## Computed mean nearest-neighbour distance and formation energy of crystals of space group P-4m2

The mean nearest-neighbour distance and formation energy given here for 11 crystals of space group P-4m2 were obtained by calculation, using PBEsol as implemented in VASP 6.6.1. The column with the mean atomic mass is derived from the formula of each crystal rather than calculated.

| crystal | mean atomic mass (u) | mean nearest-neighbour distance (Å) | formation energy (eV/atom) |
|---|---|---|---|
| HgPbS2 | 118 | 2.631 | -0.20 |
| In3CuSb2Se2 | 101 | 2.633 | -0.19 |
| MnAl2ReGe2 | 73 | 2.532 | -0.12 |
| LuTaSe4 | 112 | 2.652 | -0.86 |
| SnSiO4 | 35 | 1.840 | -1.85 |
| Al2Ga2As3N | 54 | 2.269 | -0.41 |
| HfVRu2O8 | 47 | 1.942 | -1.91 |
| CdSnSe2 | 97 | 2.715 | -0.30 |
| CuAgCl2 | 61 | 2.358 | -0.40 |
| ZrNbSn2O8 | 46 | 2.042 | -2.34 |
| Cu7Ag2Au3 | 104 | 2.639 | -0.01 |

In most cases, a crystal whose mean atomic mass is higher also has a mean nearest-neighbour distance that is larger, although there are exceptions. Compare HgPbS2 with CdSnSe2. Although HgPbS2 has the higher mean atomic mass (118 u, against 97 u for CdSnSe2), its mean nearest-neighbour distance of 2.631 Å is smaller than the 2.715 Å of CdSnSe2.

Some of these crystals exist only on paper, and calculations of this kind do not show which of them can be made.